## Results for films with (001) faces: work function and density of states near the Fermi level

Below are calculated work function and density of states near the Fermi level for 9 films with (001) faces. The values come from r2SCAN calculations run in VASP 6.6.1. Structure relaxation was done separately, with PBEsol, before these calculations.

| crystal | crystal structure | film | work function (eV) | DOS within 0.2 eV of the Fermi level (states/eV per atom) |
|---|---|---|---|---|
| Li4RhH4(001) | I4/m | 6.0 Å | 3.1 | 0.13 |
| ScSe(001) | rock salt | 21.6 Å | 3.0 | 0.54 |
| Ti2NbN3(001) | Immm | 13.6 Å | 3.4 | 0.40 |
| PdSn4(001) | Ccce | 6.4 Å | 4.2 | 0.44 |
| Al2CoNi(001) | P2_1 | 13.7 Å | 4.5 | 0.64 |
| Ti2Ta2Nb2C3(001) | C2/m | 7.2 Å | 4.6 | 0.79 |
| VNi2(001) | – | 8 Å, Ni at the surface | 4.9 | 1.36 |
| Ge3Sn4(001) | C2/m | 18.4 Å | 4.3 | 0.43 |
| W2Mo(001) | Fmmm | 20.0 Å | 4.8 | 0.54 |

The density of states near the Fermi level ranges from 0.13 states/eV per atom for Li4RhH4(001) to 1.36 states/eV per atom for VNi2(001). Crystals with a larger work function tend to have a higher density of states near the Fermi level as well. Ge3Sn4(001) has a larger work function than ScSe(001), 4.3 eV against 3.0 eV, but a lower density of states near the Fermi level, 0.43 states/eV per atom against 0.54 states/eV per atom. This runs against the trend.